Computed minimum direct gap, volume per atom and density for selected crystals that contain calcium

We calculated the minimum direct gap, volume per atom and density for 10 crystals that contain calcium with PBE in SIESTA. The results are given in the table. The mean atomic mass needed no calculation of the kind described above, since it followed from the formula alone.

| crystal | minimum direct gap (eV) | volume per atom (Å³) | density (g/cm³) | mean atomic mass (u) |
|---|---|---|---|---|
| CaBr2 (rutile) | 4.422 | 34.49 | 3.207 | 66.6 |
| CaBr2 (fluorite) | 4.141 | 30.20 | 3.663 | 66.6 |
| CaSe (rock salt) | 3.205 | 26.57 | 3.720 | 59.5 |
| CaCl2 (fluorite) | 5.122 | 25.19 | 2.438 | 37.0 |
| CaS (rock salt) | 3.211 | 23.35 | 2.565 | 36.1 |
| CaC2 (I4/mmm) | 2.324 | 16.26 | 2.182 | 21.4 |
| CaMoO4 (I4_1/amd) | 3.565 | 15.46 | 3.580 | 33.3 |
| CaO2 (I4/mmm) | 2.726 | 12.94 | 3.083 | 24.0 |
| Ca2ZrPtO6 (C2/m) | 1.372 | 12.40 | 6.194 | 46.2 |
| Ca2HfPtO6 (C2/m) | 1.417 | 12.30 | 7.420 | 55.0 |

The table showed a tendency for the minimum direct gap to be larger in crystals whose volume per atom was larger. One exception was CaBr2 (fluorite). Its volume per atom of 30.20 Å³ was larger than the 25.19 Å³ of CaCl2, but its minimum direct gap of 4.141 eV was smaller than the 5.122 eV of CaCl2. Another departure appeared when CaSe was compared with CaMoO4. Although CaSe had a larger volume per atom (26.57 Å³ versus 15.46 Å³), the minimum direct gap we obtained for it, 3.205 eV, was smaller than that of CaMoO4, which was 3.565 eV. The 4 crystals that contain oxygen had a mean minimum direct gap of 2.270 eV, against 3.737 eV for the rest.